Mean nearest-neighbour distance and density of crystals that contain aluminium

Here are 11 crystals that contain aluminium with their mean nearest-neighbour distance and density, all calculated with MACE-MPA-0 in MACE 0.3.16. Calculations of this kind cannot show that all of these crystals can be made. Some of them exist only on paper.

```
crystal,structure,mean nearest-neighbour distance (Å),density (g/cm³)
AlGa2InAs4,Pm,2.503,4.803
Al8Cd2NiPt,P2/m,2.492,5.176
Al2In2Bi3P,Pmm2,2.641,6.041
MgAlGaO4,Imma,1.955,4.292
TiAl8Au3,C222,2.715,6.619
Al5W,P6_322,2.735,5.840
Al3Ga5N8,P3m1,1.931,4.965
GaAlP2,Pmc2_1,2.383,3.147
AlSi2O6,C222,1.634,2.166
AlSbAs2,P-4m2,2.580,4.387
TiAlRu2,P4/mmm,2.636,8.153
```

Of all the crystals here, TiAlRu2 comes out with the highest density (8.153 g/cm³), while AlSi2O6 has the lowest (2.166 g/cm³). Crystals with a higher density mostly have a larger mean nearest-neighbour distance as well, though not without exception.

TiAlRu2 and Al5W go against this: TiAlRu2 has the higher density (8.153 g/cm³ against 5.840 g/cm³), yet its mean nearest-neighbour distance is smaller, 2.636 Å against 2.735 Å. Another exception comes from Al8Cd2NiPt and AlSbAs2. The density of Al8Cd2NiPt is higher, at 5.176 g/cm³ compared with 4.387 g/cm³ for AlSbAs2, but Al8Cd2NiPt still shows a mean nearest-neighbour distance of 2.492 Å, which is smaller than the 2.580 Å of AlSbAs2.